The table below lists mean nearest-neighbour distance, work function, density of states near the Fermi level and surface energy for 9 films that contain tantalum. All values were calculated with PBEsol in GPAW.

```
crystal          crystal structure    film  mean nearest-neighbour distance (Å)  work function (eV)  DOS within 0.2 eV of the Fermi level (states/eV per atom)  surface energy (J/m²)
TaMo(010)                     Cmmm   9.2 Å                                2.711                4.76                                                        0.8                   2.78
TaAgW3(010)                     Cm   4.6 Å                                2.630                4.65                                                        1.1                   2.61
Ta2VW3(010)                   Cmmm   4.5 Å                                2.622                4.77                                                        1.3                   3.09
TaGa3(100)                  I4/mmm   3.8 Å                                2.602                4.00                                                        0.9                   1.79
TaW2Si4Ge2(010)                 Cm   6.9 Å                                2.562                4.35                                                        0.7                   2.28
Ta2NbP3(10-10)               P-62m   4.9 Å                                2.494                4.44                                                        0.9                   2.68
TaC(110)                 rock salt  15.7 Å                                2.179                4.17                                                        0.3                   3.59
TaN(10-10)                   P-62m   7.5 Å                                2.078                4.38                                                        0.4                   2.98
TaB(001)                      Cmcm   6.3 Å                                2.054                3.76                                                        0.4                   3.85
```

The mean nearest-neighbour distance ranges from 2.054 Å for TaB(001) to 2.711 Å for TaMo(010). As a general tendency, the density of states near the Fermi level is higher in crystals whose mean nearest-neighbour distance is larger. For TaMo(010) and Ta2VW3(010) the pattern is reversed: TaMo(010) leads in mean nearest-neighbour distance (2.711 Å against 2.622 Å), yet its density of states near the Fermi level is lower (0.8 states/eV per atom against 1.3 states/eV per atom).